# Crystals that contain sulfur: calculated formation energy and mean nearest-neighbour distance

The table below lists the formation energy and mean nearest-neighbour distance of 13 crystals that contain sulfur, as calculated with PBE+D3(BJ) in VASP.

<table>
<tr><th>crystal</th><th>formation energy (eV/atom)</th><th>mean nearest-neighbour distance (Å)</th></tr>
<tr><td>Sn3Se5S (R3)</td><td>−0.393</td><td>2.671</td></tr>
<tr><td>Hf4TeSe6S (Pm)</td><td>−1.310</td><td>2.645</td></tr>
<tr><td>Sn2TeS3 (P2_1/m)</td><td>−0.381</td><td>2.615</td></tr>
<tr><td>ZrHf3S8 (P-3m1)</td><td>−1.687</td><td>2.538</td></tr>
<tr><td>TaNb3Se4S4 (P3m1)</td><td>−0.995</td><td>2.518</td></tr>
<tr><td>MgSnS2 (I4mm)</td><td>−0.917</td><td>2.512</td></tr>
<tr><td>NbW3Se4S4 (Pm)</td><td>−0.811</td><td>2.454</td></tr>
<tr><td>TaAlSe2S2 (Pm)</td><td>−0.871</td><td>2.454</td></tr>
<tr><td>HfVS4 (P-3m1)</td><td>−1.258</td><td>2.449</td></tr>
<tr><td>ZrW3S8 (P-6m2)</td><td>−1.011</td><td>2.444</td></tr>
<tr><td>ScBiS2O (P4/nmm)</td><td>−1.672</td><td>2.413</td></tr>
<tr><td>VAlS4 (P2/m)</td><td>−0.871</td><td>2.342</td></tr>
<tr><td>ZnS (zinc blende)</td><td>−0.867</td><td>2.329</td></tr>
</table>

Comparing formation energy with mean nearest-neighbour distance across the table does not reveal a consistent trend. The 3 crystals that contain tin have a mean formation energy of −0.564 eV/atom, compared with −1.135 eV/atom for the remaining crystals. At −0.381 eV/atom, the formation energy of Sn2TeS3 is the highest in this set. That of ZrHf3S8, at −1.687 eV/atom, is the lowest.